This table collects calculated distance to the site's neighbours and change in volume per atom for 13 arsenic-doped crystals. The calculations used PET-OMat-S and were carried out in UPET 0.3.1.

```
crystal,crystal structure,defect,mean distance to neighbours (Å),change in volume (%)
In2Si2O7,C2/m,"As-doped, cell of 44 atoms",2.2518,3.651
Cd3Se2S,Cm,"As-doped, cell of 36 atoms",2.5886,0.816
ZnGaPS,R3m,"As-doped, cell of 28 atoms",2.3994,1.098
MgO,rock salt,"As-doped, cell of 32 atoms",2.3812,8.923
ZrPt3Si4,Pm,"As-doped, cell of 32 atoms",2.7990,1.061
Sb2O5,C2/c,"As-doped, cell of 28 atoms",1.9801,-0.566
SiGe3,P3m1,"As-doped, cell of 32 atoms",2.5456,0.949
Si9Ge,R3m,"As-doped, cell of 40 atoms",2.4553,0.250
WSiGe,Cmmm,"As-doped, cell of 36 atoms",2.7266,0.662
TiMoP2,Imm2,"As-doped, cell of 36 atoms",2.5490,0.724
ZnS,P6_3mc,"As-doped, cell of 48 atoms",2.3871,0.897
Mg3BN3,P6_3/mmc,"As-doped, cell of 56 atoms",2.4065,3.979
Si5Ge,Pmma,"As-doped, cell of 48 atoms",2.4778,0.308
```

Sorting by change in volume per atom does not produce any recognizable order in the distance to the site's neighbours. The largest and smallest values of change in volume per atom are found for As-doped MgO (8.923 %) and As-doped Sb2O5 (-0.566 %) respectively. Splitting the table, the 3 crystals that contain oxygen give a mean change in volume per atom of 4.003 % and the others a mean of 1.074 %.